### Crystals of three elements: formation energies

Below are 10 crystals of three elements. The columns give their formation energies. These values come from SevenNet-l3i5 calculations in SevenNet. The mean atomic mass is a property of the formula. The calculations do not produce it.

| crystal | structure | formation energy (eV/atom) | mean atomic mass (u) |
|---|---|---|---|
| ScAlN2 | C2/m | −1.5091 | 24.99 |
| Li3SbO3 | I-43m | −1.7611 | 27.23 |
| YGa3O6 | R3 | −2.2024 | 39.41 |
| Cd2SnF6 | I4/mmm | −2.2377 | 50.84 |
| NaBiO3 | R-3 | −1.1675 | 55.99 |
| Cu5AgSb2 | Amm2 | 0.0740 | 83.64 |
| W3Si5Ge | Cm | −0.2821 | 84.95 |
| LuPd4P2 | P4_2/mnm | −0.8074 | 94.66 |
| YTaSe4 | C2/c | −1.0944 | 97.62 |
| Pt8Si7Ge | Pm | −0.6563 | 114.37 |

Of all crystals here, Cu5AgSb2 has the highest formation energy. Its value is 0.0740 eV/atom. The lowest formation energy is that of Cd2SnF6, at −2.2377 eV/atom. The formation energy mostly grows with the mean atomic mass. A few crystals may break this pattern. Cd2SnF6 and ScAlN2 go against this tendency. Cd2SnF6 has the higher mean atomic mass, 50.84 u against 24.99 u. Yet its formation energy is lower, −2.2377 eV/atom against −1.5091 eV/atom. YTaSe4 and Cu5AgSb2 are also an exception. YTaSe4 has the higher mean atomic mass, with 97.62 u against 83.64 u. Yet its formation energy is lower, with −1.0944 eV/atom against 0.0740 eV/atom. Among the crystals here, 3 contain oxygen. For these, the formation energy averages −1.7103 eV/atom. For all others it averages −0.9304 eV/atom.